## Calculated Fermi velocity and density of states near the Fermi level for crystals that contain bismuth

Listed here are 7 crystals that contain bismuth together with their Fermi velocity and density of states near the Fermi level, which were obtained from LDA calculations in GPAW. Before these calculations, the structures had been relaxed with rev-vdW-DF2. No calculation is involved in the mean atomic mass, which follows from the composition given by the formula.

```
crystal   structure  mean atomic mass (u)  mean Fermi velocity (×10⁵ m/s)  DOS within 0.2 eV of the Fermi level (states/eV per atom)
CdSnBiSb       Pmm2                 140.5                             6.9                                                        0.5
SiBiI          P3m1                 121.3                             5.5                                                        0.6
HgBiS2         P3m1                 118.4                             4.5                                                        0.4
NbBiCl         P3m1                 112.4                             4.2                                                        0.6
GaInBiN        P3m1                 101.9                             9.4                                                        0.2
VGe2Bi          R3m                 101.3                             2.4                                                        0.8
CuBiS2         P3m1                  84.2                             3.8                                                        0.5
```

In most cases, a higher density of states near the Fermi level goes together with a lower Fermi velocity. One deviation concerns SiBiI and CuBiS2, where the density of states near the Fermi level is higher for SiBiI (0.6 states/eV per atom, compared with 0.5 states/eV per atom for CuBiS2) but the Fermi velocity of SiBiI (5.5 ×10⁵ m/s) is higher than that of CuBiS2 (3.8 ×10⁵ m/s). At the upper end of the range of Fermi velocity lies GaInBiN with 9.4 ×10⁵ m/s, and at the lower end VGe2Bi with 2.4 ×10⁵ m/s.